## Calculated minimum direct gaps of crystals that contain zirconium

The minimum direct gaps shown below were not measured but calculated, with PBEsol in Quantum ESPRESSO 7.5, for 8 crystals that contain zirconium. The geometry of each crystal was taken from a previous relaxation, which used PBE as its method. The mean atomic mass in the table is not a result of the calculations. It follows directly from the chemical formula.

| crystal | minimum direct gap (eV) | mean atomic mass (u) |
|---|---|---|
| SrZr2PbO6 (Amm2) | 3.6 | 57.3 |
| Zr3Sn3N8 (R3) | 1.1 | 53.0 |
| Zr2HfTiO8 (Pmm2) | 2.3 | 44.7 |
| ZrHfTi2O8 (I-4m2) | 3.4 | 41.1 |
| Sr2ZrTiO6 (P4mm) | 2.5 | 41.0 |
| KYZr2O6 (Amm2) | 4.1 | 40.6 |
| NaYZr2O6 (Amm2) | 3.8 | 39.0 |
| LiYZr2O6 (Amm2) | 3.9 | 37.4 |

There is a clear inverse trend between the minimum direct gap and the mean atomic mass. On the whole, the crystals with a larger minimum direct gap show a lower mean atomic mass. The comparison of SrZr2PbO6 with Zr2HfTiO8 goes against the trend. Although SrZr2PbO6 has the larger minimum direct gap of the two, 3.6 eV rather than 2.3 eV, its mean atomic mass is higher: 57.3 u against 44.7 u.

The series LiYZr2O6 3.9 eV, NaYZr2O6 3.8 eV, KYZr2O6 4.1 eV, in which a single element moves down its group, shows a minimum direct gap that changes without a consistent direction. Reading down the column, we find that the minimum direct gap is largest for KYZr2O6, at 4.1 eV, and smallest for Zr3Sn3N8, at 1.1 eV.